## Results for crystals of space group P3m1 that contain sulfur: lattice parameter a and density

The table below gives the lattice parameter a and density of 14 crystals of space group P3m1 that contain sulfur, as calculated with revPBE in SIESTA.

| crystal | a (Å) | density (g/cm³) |
|---|---|---|
| ZnHgS2 | 4.10 | 5.56 |
| CdZnS2 | 4.08 | 4.16 |
| Mg6TeS5 | 4.20 | 2.33 |
| ZnS | 3.91 | 3.81 |
| Cd4Pb2TeS5 | 4.30 | 5.14 |
| MgZnS2 | 4.02 | 2.80 |
| Zn2Cd4TeS5 | 4.19 | 4.62 |
| Hg6TeS5 | 4.35 | 7.05 |
| Cd3SiS | 3.70 | 5.83 |
| NaLiS2 | 4.36 | 1.86 |
| Hg3TeSeS | 4.50 | 7.22 |
| Cu6TeS5 | 3.71 | 4.71 |
| Cd6TeS5 | 4.32 | 4.66 |
| Na2Li2SeS3 | 4.41 | 2.24 |

No clear relation between the density and the lattice parameter a can be seen in this table. The lattice parameter a ranges from 3.70 Å for Cd3SiS to 4.50 Å for Hg3TeSeS.